# Crystals that contain gallium: transverse speed of sound and Young's modulus

For 15 crystals that contain gallium, the transverse speed of sound and Young's modulus were calculated with PBEsol+D3. The calculations were run in SIESTA, and the results are collected in the table below.

| crystal | structure | transverse speed of sound (km/s) | Young's modulus (GPa) |
|---|---|---|---|
| GaAlN2 | P3m1 | 4.87 | 285 |
| GaN | zinc blende | 4.05 | 254 |
| ZnGa2O4 | spinel | 3.63 | 214 |
| AlGaIn2O6 | P-6m2 | 3.58 | 209 |
| GaP | zinc blende | 3.46 | 124 |
| MgGaInO4 | R3m | 3.23 | 153 |
| Ga3BAs4 | P-43m | 3.10 | 128 |
| Ga3AlAs4 | P-43m | 2.92 | 105 |
| GaAs | zinc blende | 2.84 | 107 |
| Ga2SbP | P-4m2 | 2.78 | 98 |
| Ga3InAs4 | P-43m | 2.63 | 95 |
| GaAlSb2 | P3m1 | 2.48 | 76 |
| AlGaTl2Se4 | I-42m | 1.71 | 51 |
| GaTlSe2 | I4/mcm | 1.67 | 51 |
| MgGaInSe4 | R3m | 1.47 | 30 |

The transverse speed of sound ranges from 1.47 km/s for MgGaInSe4 to 4.87 km/s for GaAlN2. Where the transverse speed of sound is higher, the Young's modulus is mostly higher too. GaP and MgGaInO4 run against this tendency. GaP has the higher transverse speed of sound (3.46 km/s against 3.23 km/s), yet its Young's modulus is lower (124 GPa against 153 GPa). A mean transverse speed of sound of 1.62 km/s is found for the 3 crystals that contain selenium. The rest of the table gives a mean of 3.30 km/s.